### Survey of density of states near the Fermi level and work function across films with (11-20) faces

The density of states near the Fermi level and work function tabulated here were calculated for 7 films with (11-20) faces. The calculations used HSE06 and were run in the unnamed plane-wave code. Prior to these calculations, all structures had been relaxed using r2SCAN.

```
crystal       crystal structure    film  DOS within 0.2 eV of the Fermi level (states/eV per atom)  work function (eV)
Zr2S(11-20)           CdI2 type  10.6 Å                                                       0.47                3.21
Ta2N(11-20)               P-31m   5.3 Å                                                       0.66                3.87
NbS(11-20)            NiAs type   6.5 Å                                                       0.38                3.89
Ta6Nb(11-20)                R-3  12.3 Å                                                       1.08                4.17
NbGe2(11-20)             P6_222   8.2 Å                                                       0.33                4.23
VSi2(11-20)              P6_222   5.3 Å                                                       0.34                4.36
RuO3(11-20)              P6_322   9.4 Å                                                       0.29                7.01
```

Taken as a whole, the table suggests that a lower density of states near the Fermi level usually accompanies a larger work function. An exception is Ta6Nb(11-20) compared with Zr2S(11-20): although the work function of Ta6Nb(11-20) is larger (4.17 eV against 3.21 eV), its density of states near the Fermi level is higher (1.08 states/eV per atom against 0.47 states/eV per atom). Ta6Nb(11-20) and NbGe2(11-20) are practically level in work function, with 4.17 eV and 4.23 eV, yet their density of states near the Fermi level differs clearly, being 1.08 states/eV per atom for the former and 0.33 states/eV per atom for the latter. Of the crystals listed, Ta6Nb(11-20) has the highest density of states near the Fermi level, at 1.08 states/eV per atom, and RuO3(11-20) the lowest density of states near the Fermi level, at 0.29 states/eV per atom.